Below are calculated values of density of states near the Fermi level, outward shift of the neighbours and maximum shift of a host atom for 12 point defects in crystals that contain gallium. All calculations used PBEsol in VASP 6.6.1.

| crystal | crystal structure | defect | DOS within 0.4 eV of the Fermi level (states/eV per atom) | mean outward shift of neighbours (Å) | max. shift of a host atom (Å) |
|---|---|---|---|---|---|
| Nb6AlGa | Pm-3 | Nb-on-Ga antisite, cell of 32 atoms | 1.12 | 0.02 | 0.0 |
| Hf6Ga2Fe | P-62m | Ga vacancy, cell of 26 atoms | 1.05 | -0.03 | 0.2 |
| AlGaRu2 | P4/mmm | Al vacancy, cell of 31 atoms | 0.88 | -0.05 | 0.1 |
| Ti2GaC | P6_3/mmc | Ti-on-Ga antisite, cell of 32 atoms | 0.50 | 0.01 | 0.1 |
| LuMgGa3In3 | P-4m2 | Mg-on-Lu antisite, cell of 32 atoms | 0.43 | -0.03 | 0.1 |
| Ga7Pd3 | Im-3m | Ga vacancy (4-fold site), cell of 39 atoms | 0.31 | 0.06 | 0.2 |
| Ga6PN5 | P3m1 | Ga vacancy (site 6 of 6), cell of 35 atoms | 0.20 | 0.28 | 0.3 |
| AlGaAsN | P3m1 | N vacancy, cell of 35 atoms | 0.20 | -0.16 | 0.9 |
| GaBAsP | R3m | Ga-on-As antisite, cell of 28 atoms | 0.17 | -0.05 | 0.3 |
| GaBSb2 | R3m | Sb vacancy (next to 3 B and 1 Ga), cell of 27 atoms | 0.17 | -0.82 | 2.9 |
| Al2Ga2Sb3P | R3m | P vacancy, cell of 31 atoms | 0.15 | -0.22 | 0.9 |
| Al4Ga2As3N3 | P3m1 | Ga vacancy (4-fold site), cell of 35 atoms | 0.13 | 0.08 | 0.4 |

- The extremes of density of states near the Fermi level are 1.12 states/eV per atom for the Nb-on-Ga antisite in Nb6AlGa and 0.13 states/eV per atom for the Ga vacancy in Al4Ga2As3N3.
- Most crystals with a higher density of states near the Fermi level show a smaller maximum shift of a host atom.
- Compare the Ga vacancy in Hf6Ga2Fe and the Mg-on-Lu antisite in LuMgGa3In3. The density of states near the Fermi level is 1.05 states/eV per atom for the Ga vacancy in Hf6Ga2Fe and 0.43 states/eV per atom for the Mg-on-Lu antisite in LuMgGa3In3, and the maximum shift of a host atom is 0.2 Å for the Ga vacancy in Hf6Ga2Fe and 0.1 Å for the Mg-on-Lu antisite in LuMgGa3In3. The crystal with the higher density of states near the Fermi level thus has the larger maximum shift of a host atom, against the tendency.
- Mean density of states near the Fermi level: 0.17 states/eV per atom for the 3 crystals that contain arsenic, 0.53 states/eV per atom for the rest.